### Calculated maximum shift of a host atom, outward shift of the neighbours and defect formation energy for point defects in crystals that contain ruthenium

For 13 point defects in crystals that contain ruthenium, we calculated the maximum shift of a host atom, outward shift of the neighbours and defect formation energy with MACE-MPA-0, running MACE 0.3.16. Here is what came out.

| crystal | crystal structure | defect | max. shift of a host atom (Å) | mean outward shift of neighbours (Å) | defect formation energy (eV) |
|---|---|---|---|---|---|
| Ir5Ru3 | Amm2 | Ru-on-Ir antisite (site 3 of 3), cell of 32 atoms | 0.011 | -0.01 | -0.101 |
| Pd3Ru | P6_3/mmc | Pd-on-Ru antisite, cell of 24 atoms | 0.033 | 0.03 | -1.179 |
| NiRuGe4 | R-3m | Ni vacancy, cell of 23 atoms | 0.070 | -0.04 | 1.194 |
| Ir3RuO8 | Immm | Ru-on-Ir antisite (site 2 of 2), cell of 24 atoms | 0.009 | 0.00 | -0.699 |
| Al4Ni2AgRu | P4/mmm | Ni-on-Ag antisite, cell of 32 atoms | 0.114 | -0.11 | -1.324 |
| Ti2NiRuSi2 | R-3m | Si-on-Ni antisite, cell of 24 atoms | 0.117 | 0.10 | 1.179 |
| Sr2NbRuO6 | I4/m | O vacancy (4-fold site), cell of 29 atoms | 0.231 | 0.03 | 4.457 |
| YRu3B2 | P6/mmm | Y vacancy, cell of 35 atoms | 0.499 | -0.02 | 3.425 |
| RuTe2 | Pa-3 | Ru-on-Te antisite, cell of 24 atoms | 0.253 | -0.09 | 4.800 |
| AlRu | CsCl type | Al-on-Ru antisite, cell of 32 atoms | 0.121 | 0.12 | -1.158 |
| Al6CoNi2Ru3 | P-3m1 | Ru vacancy (site 2 of 2), cell of 35 atoms | 0.079 | -0.05 | 1.169 |
| PtRu3 | Imm2 | Pt vacancy, cell of 35 atoms | 0.084 | -0.05 | 2.576 |
| NiRuSi2 | P2_1 | Si-on-Ni antisite, cell of 32 atoms | 0.220 | 0.04 | 2.133 |

The Al-on-Ru antisite in AlRu comes out on top for outward shift of the neighbours with 0.12 Å, while the Ni-on-Ag antisite in Al4Ni2AgRu sits at the bottom with -0.11 Å. Across these crystals, the outward shift of the neighbours does not follow the defect formation energy in any obvious direction. The defect formation energy barely separates the Si-on-Ni antisite in Ti2NiRuSi2 from the Ru vacancy in Al6CoNi2Ru3, at 1.179 eV and 1.169 eV, while the outward shift of the neighbours does, at 0.10 Å and -0.05 Å.

We treat the defects as neutral, with energies given for exchange of atoms with the pure elements.